### Table of minimum direct gap and electron affinity for films with (110) faces that contain selenium

The table below lists minimum direct gap and electron affinity for 12 films with (110) faces that contain selenium. These are calculated values, obtained with PBEsol using VASP 6.6.1.

| crystal | crystal structure | film | minimum direct gap (eV) | electron affinity (eV) |
|---|---|---|---|---|
| GaCuSe2(110) | I-42d | 13.8 Å | 0.838 | 4.2 |
| CsKSe(110) | half-Heusler | 11.3 Å | 1.792 | 1.6 |
| Pb2TeSe(110) | Pmc2_1 | 6.3 Å | 0.951 | 3.5 |
| Sn2SeS3(110) | Imm2 | 15.7 Å | 0.519 | 5.3 |
| MgZnSe2(110) | I-42d | 8.2 Å | 2.328 | 3.7 |
| InCuSe2(110) | I-42d | 8.1 Å | 0.660 | 4.4 |
| SrMgSe2(110) | P4/mmm | 14.8 Å | 0.972 | 3.5 |
| LiInSe2(110) | I-42d | 8.4 Å | 1.849 | 4.2 |
| Hg3SeS2(110) | – | 12 Å, Se at the surface | 0.319 | 5.0 |
| Hg5Se2S3(110) | – | 10 Å, Se at the surface | 0.408 | 4.8 |
| Mg2SeS(110) | P4/mmm | 13.3 Å | 2.231 | 3.2 |
| Cd2TeSe(110) | – | 9 Å, Se at the surface | 1.152 | 4.3 |

At the top end of the minimum direct gap column sits MgZnSe2(110) with 2.328 eV. At the bottom end sits Hg3SeS2(110) with 0.319 eV. In most cases, a crystal whose minimum direct gap is larger has an electron affinity that is smaller. MgZnSe2(110) goes against this. Its minimum direct gap is larger than that of CsKSe(110) (2.328 eV against 1.792 eV), yet its electron affinity is larger (3.7 eV against 1.6 eV). Likewise, LiInSe2(110) has a larger minimum direct gap than Pb2TeSe(110) (1.849 eV and 0.951 eV), while the electron affinity of LiInSe2(110), 4.2 eV, is larger than the 3.5 eV found for Pb2TeSe(110). The mean minimum direct gap is 1.844 eV for the 3 crystals that contain magnesium and 0.943 eV for all the others.